## Electronic permittivity, effective electron mass and elastic constant C12 for a set of crystals that contain zinc

The table lists electronic permittivity, effective electron mass and elastic constant C12 for 10 crystals that contain zinc, calculated with PBEsol in VASP 6.6.1.

\begin{tabular}{lrrr}
\hline
crystal & electronic relative permittivity & electron mass (mₑ) & C12 (GPa) \\
\hline
CsZnCl3 (cubic perovskite) & 4.00 & 0.2 & 29.4 \\
MgZn3Se4 (P3m1) & 6.64 & 0.1 & 46.3 \\
MgZn4S5 (I-4) & 5.61 & 0.2 & 53.9 \\
MgZn3S4 (P3m1) & 5.52 & 0.2 & 55.7 \\
Mg4ZnO5 (I4/mmm) & 3.56 & 0.3 & 63.9 \\
Mg2ZnCdO4 (P-4m2) & 4.21 & 0.2 & 68.9 \\
ZnCdC2N4 (R-3m) & 4.77 & 0.7 & 75.5 \\
Mg3ZnSi2O8 (P-3m1) & 3.09 & 0.4 & 106.7 \\
ZnSiO3 (R-3c) & 3.91 & 0.3 & 133.5 \\
HfZn2O4 (spinel) & 4.53 & 0.3 & 154.6 \\
\hline
\end{tabular}

The data show a tendency for effective electron mass to increase with elastic constant C12: entries with a higher elastic constant C12 mostly have a larger effective electron mass. Compared with ZnCdC2N4, HfZn2O4 has a higher elastic constant C12 (154.6 GPa against 75.5 GPa) but a smaller effective electron mass (0.3 mₑ against 0.7 mₑ), contrary to the tendency. Mean elastic constant C12: 105.5 GPa for the 5 crystals that contain oxygen, 52.2 GPa for the remaining ones. Of all entries, HfZn2O4 shows the highest elastic constant C12 (154.6 GPa) and CsZnCl3 the lowest (29.4 GPa).